Listed here are the maximum zone-centre phonon frequency without LO shift and mean nearest-neighbour distance of 11 crystals that contain ruthenium. All values were obtained from PBEsol calculations run in GPAW.

| crystal | max. phonon at Γ, no LO shift (cm⁻¹) | mean nearest-neighbour distance (Å) |
|---|---|---|
| VRuN (P4/nmm) | 605.92 | 2.00 |
| ScRu (CsCl type) | 220.30 | 2.74 |
| Al2Ru (I4/mmm) | 450.75 | 2.59 |
| HfRuSi (half-Heusler) | 235.73 | 2.59 |
| SrRu2As2 (I4/mmm) | 283.45 | 2.60 |
| RhRu (P-3m1) | 276.24 | 2.61 |
| Al4CuRu (P4/mmm) | 316.11 | 2.52 |
| AlNiRuW (F-43m) | 355.55 | 2.58 |
| TaCoRu2 (P4/mmm) | 224.44 | 2.67 |
| TiAlIrRu (P4mm) | 415.66 | 2.60 |
| AlRu (CsCl type) | 322.82 | 2.58 |

Where a crystal has a higher maximum zone-centre phonon frequency without LO shift than another, its mean nearest-neighbour distance is in most cases smaller. A counterexample is given by Al2Ru and Al4CuRu. Although Al2Ru has the higher maximum zone-centre phonon frequency without LO shift (450.75 cm⁻¹ against 316.11 cm⁻¹), a larger mean nearest-neighbour distance is obtained for it (2.59 Å against 2.52 Å).

Likewise, for SrRu2As2 and HfRuSi the maximum zone-centre phonon frequency without LO shift is higher for SrRu2As2 (283.45 cm⁻¹ against 235.73 cm⁻¹), while the mean nearest-neighbour distance of SrRu2As2 is larger (2.60 Å against 2.59 Å). In terms of mean nearest-neighbour distance, ScRu comes out on top with 2.74 Å, and VRuN at the bottom with 2.00 Å.